**Crystals that contain selenium: band gap and effective hole mass**

Listed below are 8 crystals that contain selenium together with their band gap and effective hole mass. These values were obtained from calculations with LAK performed in VASP 6.6.1. The atomic positions and cell shapes were taken from an earlier relaxation with PBE+D3(BJ).

| crystal | structure | band gap (eV) | hole mass (mₑ) |
|---|---|---|---|
| BiSbTeSe2 | R3m | 0.67 | 0.126 |
| Sc2BiSbTe2Se4 | Cm | 0.72 | 0.207 |
| GaIn3TeSe3 | P3m1 | 0.76 | 0.405 |
| Y4TeSeO4 | C2/m | 1.87 | 0.452 |
| Hf2Se3S | P-3m1 | 0.84 | 0.482 |
| MoSeS | R3m | 0.86 | 0.718 |
| Hf3PtSe5S3 | P3m1 | 0.51 | 0.971 |
| MoTeSe | P6_3mc | 0.73 | 0.987 |

The largest effective hole mass in the table was found for MoTeSe (0.987 mₑ), the smallest for BiSbTeSe2 (0.126 mₑ). The band gap did not follow the effective hole mass in any recognizable way among these crystals. Averaged over the 3 crystals that contain sulfur, the effective hole mass was 0.724 mₑ, compared with 0.435 mₑ for the remaining crystals.